The table lists the minimum direct gap, transverse speed of sound, longitudinal speed of sound and Poisson's ratio of 10 crystals with the half-Heusler structure, calculated with WC in GPAW.

| crystal | minimum direct gap (eV) | transverse speed of sound (km/s) | longitudinal speed of sound (km/s) | Poisson's ratio |
|---|---|---|---|---|
| HfInAu | 0.8 | 2.15 | 4.05 | 0.30 |
| TiInAu | 0.8 | 2.16 | 4.31 | 0.33 |
| ScNiBi | 1.1 | 2.61 | 4.53 | 0.25 |
| HfNiSn | 1.1 | 2.80 | 4.86 | 0.25 |
| HfNiGe | 1.2 | 2.90 | 5.13 | 0.26 |
| ZrNiSn | 0.9 | 3.16 | 5.50 | 0.25 |
| ScNiSb | 1.3 | 3.27 | 5.58 | 0.24 |
| ScPdP | 1.1 | 2.70 | 5.68 | 0.35 |
| ZrCoP | 2.0 | 3.66 | 6.72 | 0.29 |
| ScNiP | 1.4 | 3.90 | 6.97 | 0.27 |

The mean minimum direct gap is 1.5 eV among the 3 crystals that contain phosphorus and 1.0 eV among the rest. A larger minimum direct gap tends to go with a higher transverse speed of sound. Against this tendency, ScNiBi has a larger minimum direct gap than ZrNiSn (1.1 eV against 0.9 eV) and yet a lower transverse speed of sound (2.61 km/s against 3.16 km/s).